## Crystals of space group P-31m that contain oxygen: band gap, mean nearest-neighbour distance and lattice parameter c

Each row is one of 6 crystals of space group P-31m that contain oxygen, with its calculated band gap, mean nearest-neighbour distance and lattice parameter c. The method was RPBE, and the program was SIESTA 5.4.2.

| crystal | band gap (eV) | mean nearest-neighbour distance (Å) | c (Å) |
|---|---|---|---|
| SrSb2O6 | 2.39 | 2.123 | 5.5391 |
| PbAs2O6 | 1.92 | 1.988 | 5.6124 |
| SrAs2O6 | 2.81 | 1.981 | 5.5566 |
| CdAs2O6 | 1.45 | 1.956 | 5.0500 |
| MnAs2O6 | 0.57 | 1.942 | 4.8039 |
| NiAs2O6 | 1.03 | 1.927 | 4.5498 |

The largest lattice parameter c belongs to PbAs2O6 (5.6124 Å), and the smallest lattice parameter c to NiAs2O6 (4.5498 Å). Crystals with a larger lattice parameter c tend to have a larger mean nearest-neighbour distance. One exception is PbAs2O6. Its lattice parameter c is larger than that of SrSb2O6, 5.6124 Å against 5.5391 Å. Yet its mean nearest-neighbour distance is smaller, 1.988 Å against 2.123 Å.